The following table gives volume per atom, maximum atomic spin moment and formation energy for 13 crystals of four elements. The values were obtained from PBE+U calculations performed with VASP 6.6.1. The mean atomic mass column follows from the formulas and is not an outcome of the calculations.

| crystal | structure | mean atomic mass (u) | volume per atom (Å³) | max. spin moment of an atom (μB) | formation energy (eV/atom) |
|---|---|---|---|---|---|
| In2Co2Bi2O9 | Pbam | 60.63 | 14.1 | 0.00 | −1.540 |
| Rb6TiCrO7 | Pc | 48.31 | 21.8 | 1.95 | −2.206 |
| Rb3CrNiO4 | Cmcm | 47.90 | 19.8 | 2.88 | −1.489 |
| MnCuAgO3 | Pnna | 45.73 | 12.1 | 3.97 | −1.067 |
| CsNb2FeO7 | Pmc2_1 | 44.23 | 14.4 | 4.25 | −2.580 |
| TaNbCr2O8 | Amm2 | 42.15 | 11.3 | 2.93 | −2.830 |
| LiHf2CoF11 | C2/m | 42.12 | 13.7 | 2.82 | −3.709 |
| CsKCrF6 | P6_3mc | 37.55 | 18.6 | 2.00 | −2.980 |
| CaFe2As2O8 | P1 | 33.05 | 14.9 | 3.74 | −2.032 |
| Ca2VGe2O8 | P4bm | 31.10 | 14.7 | 1.04 | −2.575 |
| V2HgP4O14 | P-1 | 30.97 | 13.1 | 1.89 | −2.529 |
| SrLiVO4 | Cmcm | 29.93 | 14.8 | 0.00 | −2.778 |
| LiNiNO4 | Pnma | 20.52 | 11.8 | 1.78 | −1.221 |

In terms of volume per atom, Rb6TiCrO7 (21.8 Å³) and TaNbCr2O8 (11.3 Å³) mark the two ends of the range. Comparing volume per atom with mean atomic mass across the table reveals no clear trend. Averaged over the 4 crystals that contain chromium, the volume per atom is 17.9 Å³. For the remaining crystals the mean is 13.7 Å³.